Using r2SCAN in VASP, we computed the work function and density of states near the Fermi level of 15 films with (010) faces. The table summarizes these results. Structural relaxation preceded these calculations and used PBE.

| crystal | crystal structure | film | work function (eV) | DOS within 0.2 eV of the Fermi level (states/eV per atom) |
|---|---|---|---|---|
| Zr2SiGe(010) | P2_1/m | 5.8 Å | 3.748 | 0.349 |
| Zr3Ru2WSi3(010) | Amm2 | 5.9 Å | 3.943 | 0.877 |
| HfTiSiC(010) | Pmc2_1 | 14.4 Å | 4.048 | 0.397 |
| TiNbO4(010) | Cmmm | 6.8 Å | 4.157 | 0.690 |
| Al6Co(010) | Immm | 3.8 Å | 4.259 | 0.425 |
| TiAl2(010) | Cmmm | 12.1 Å | 4.322 | 0.444 |
| CoNiSiGe(010) | Pmc2_1 | 17.7 Å | 4.329 | 0.345 |
| CoNiCu(010) | Imm2 | 7.2 Å | 4.493 | 0.764 |
| LiAg3Pd2H4(010) | Amm2 | 6.9 Å | 4.504 | 0.130 |
| NbW2Mo3(010) | Cmm2 | 4.5 Å | 4.550 | 1.028 |
| NiCu5(010) | C2/m | 7.2 Å | 4.576 | 0.407 |
| VPt2(010) | Immm | 9.6 Å | 4.803 | 1.081 |
| PtIrSi2(010) | P2_1/m | 3.6 Å | 4.839 | 0.469 |
| B2AsN(010) | C2/m | 3.9 Å | 4.854 | 0.197 |
| MoAsP(010) | Cmc2_1 | 17.3 Å | 4.882 | 0.263 |

The density of states near the Fermi level and the work function show no clear relation in this table. We separate the 5 crystals that contain silicon from the rest. Their mean work function is 4.181 eV, against 4.540 eV for the others.